## Calculated Young's modulus, formation energy, longitudinal speed of sound and transverse speed of sound of crystals of space group P2/c

The table lists 6 crystals of space group P2/c together with their Young's modulus, formation energy, longitudinal speed of sound and transverse speed of sound. All values were calculated with PET-MAD-S 1.6 in UPET.

| crystal | Young's modulus (GPa) | formation energy (eV/atom) | longitudinal speed of sound (km/s) | transverse speed of sound (km/s) |
|---|---|---|---|---|
| AuPdSn8 | 50 | -0.058 | 3.08 | 1.5 |
| KSbSe2 | 17 | -0.830 | 2.46 | 1.3 |
| CsSbSe2 | 11 | -0.828 | 2.00 | 1.0 |
| LaSiGe | 54 | -0.712 | 3.91 | 1.8 |
| Mg3SbAs | 50 | -0.617 | 4.42 | 2.2 |
| CaCuAuSn2 | 58 | -0.405 | 3.49 | 1.6 |

In this table the transverse speed of sound and the longitudinal speed of sound put the crystals in the same sequence. Not a single crystal is out of place. For Mg3SbAs the transverse speed of sound is 2.2 km/s, the highest value in the table. For CsSbSe2 it is 1.0 km/s, the lowest value.